### Table of films that contain titanium with density of states near the Fermi level and work function

The table holds 12 films that contain titanium. It lists their density of states near the Fermi level and work function. VASP was used to compute these with LDA. The structures used here come from a relaxation with PBEsol.

| crystal | crystal structure | film | DOS within 0.2 eV of the Fermi level (states/eV per atom) | work function (eV) |
|---|---|---|---|---|
| ZrTiSi2(010) | Pmc2_1 | 15.4 Å | 0.636 | 4.0 |
| Ti2CN(110) | P4/mmm | 6.4 Å | 0.316 | 3.9 |
| TiWC(11-20) | P3m1 | 7.5 Å | 0.805 | 3.9 |
| HfTiN2(10-10) | P-3m1 | 7.9 Å | 0.403 | 4.3 |
| TiNiSi2(100) | Pmn2_1 | 3.8 Å | 0.591 | 4.7 |
| Ti2FeOs(110) | – | 8 Å, Os at the surface | 0.864 | 5.1 |
| Ti2SiGe(100) | C2/m | 8.7 Å | 0.753 | 4.0 |
| HfTiGe2(010) | Amm2 | 5.7 Å | 0.876 | 4.3 |
| TiC(001) | rock salt | 6.4 Å | 0.201 | 4.8 |
| Ti3Fe2Ru(110) | – | 12 Å, Ru at the surface | 0.649 | 5.0 |
| Ti3V2Si10(001) | – | 11 Å, V at the surface | 0.612 | 4.3 |
| Ti2O3(0001) | R-3c | 9.3 Å | 1.012 | 3.4 |

The highest density of states near the Fermi level belongs to Ti2O3(0001), with 1.012 states/eV per atom. The lowest belongs to TiC(001), with 0.201 states/eV per atom. No clear link between the work function and the density of states near the Fermi level appears in this table. 3 crystals contain carbon. Their mean density of states near the Fermi level is 0.441 states/eV per atom. The mean for the others is 0.711 states/eV per atom.